For this part of the report we calculated the band gap and effective hole mass of 9 crystals that contain lead using PBEsol in GPAW, and the results are collected in the table. The mean atomic mass in the table is not a calculated result, since it follows directly from the formula. These results do not tell us if all the crystals can be made in practice. Some of them have only been described on paper.

| crystal | structure | mean atomic mass (u) | band gap (eV) | hole mass (mₑ) |
|---|---|---|---|---|
| Na4PbO3 | Cc | 43 | 2.10 | 3.199 |
| Sc2SnPbO6 | R32 | 51 | 0.98 | 3.111 |
| Zn2GePb2O8 | C2/m | 57 | 0.39 | 3.670 |
| CaSn2PbO6 | P4mm | 58 | 1.35 | 1.473 |
| CdPbF4 | P4/mmm | 66 | 2.85 | 1.887 |
| PbCl2 | Pnma | 93 | 3.71 | 3.311 |
| CdPbS2 | P-4m2 | 96 | 1.03 | 0.804 |
| Cs2Pb2Br3Cl3 | P4mm | 103 | 1.84 | 0.317 |
| TlPbI2Br | P2_1/m | 149 | 1.60 | 0.338 |

Crystals with a larger effective hole mass mostly have a lower mean atomic mass. Zn2GePb2O8 and Na4PbO3 depart from this pattern. The effective hole mass is larger for Zn2GePb2O8 (3.670 mₑ) than for Na4PbO3 (3.199 mₑ), yet the mean atomic mass of Zn2GePb2O8, at 57 u, is higher than the 43 u found for Na4PbO3. The same thing happens with PbCl2 and Sc2SnPbO6. Even though PbCl2 has the larger effective hole mass, at 3.311 mₑ versus 3.111 mₑ, its mean atomic mass is higher: 93 u for PbCl2 and 51 u for Sc2SnPbO6.